Table of effective hole mass, Poisson's ratio and longitudinal speed of sound for crystals that contain zinc

For 9 crystals that contain zinc, the table gives the effective hole mass, Poisson's ratio and longitudinal speed of sound calculated with PBE in Quantum ESPRESSO 7.5.

\begin{tabular}{lrrrr}
\hline
crystal & structure & hole mass (mₑ) & Poisson's ratio & longitudinal speed of sound (km/s) \\
\hline
ZnCd2TeSe2 & P3m1 & 0.15 & 0.330 & 3.549 \\
Zn3Te2Se & Imm2 & 0.18 & 0.286 & 3.855 \\
MgZn3Se4 & P-43m & 0.28 & 0.313 & 4.319 \\
ZnAlInS4 & R3m & 0.99 & 0.335 & 5.393 \\
Zn3Te2Se & P3m1 & 0.18 & 0.285 & 3.829 \\
ZnSiN2 & R3m & 0.55 & 0.274 & 7.866 \\
Zn2TeSe & P3m1 & 0.20 & 0.293 & 3.900 \\
Zn2TeSe & P-4m2 & 0.18 & 0.294 & 3.976 \\
ZnSiN2 & P3m1 & 0.61 & 0.269 & 7.867 \\
\hline
\end{tabular}

Where the effective hole mass is larger, the longitudinal speed of sound tends to be higher too. Against the tendency, ZnAlInS4 has a larger effective hole mass than ZnSiN2 (R3m) (0.99 mₑ against 0.55 mₑ) and still a longitudinal speed of sound that is lower, 5.393 km/s against 7.866 km/s.